### Elastic constant C12, maximum zone-centre phonon frequency without LO shift and elastic constant C44 in crystals that contain caesium from calculations

The table below gives the elastic constant C12, maximum zone-centre phonon frequency without LO shift and elastic constant C44 for 7 crystals that contain caesium. All numbers come from PBEsol calculations run in VASP 6.6.1.

```
crystal,structure,C12 (GPa),"max. phonon at Γ, no LO shift (cm⁻¹)",C44 (GPa)
Cs2PdCl6,Fm-3m,8,337.96,7.8
Cs2TiAg2Se4,P4_2/mcm,14,332.43,12.7
CsInS2,R-3m,35,276.68,23.1
CsKMgS2,P-4m2,33,271.99,9.0
CsAuI3,I4/mmm,19,190.22,3.1
CsCdBr3,cubic perovskite,17,154.64,11.0
CsK2P,Heusler,13,124.09,10.4
```

There is no obvious pattern linking the maximum zone-centre phonon frequency without LO shift to the elastic constant C12 in these data. The maximum zone-centre phonon frequency without LO shift ranges from 124.09 cm⁻¹ for CsK2P to 337.96 cm⁻¹ for Cs2PdCl6.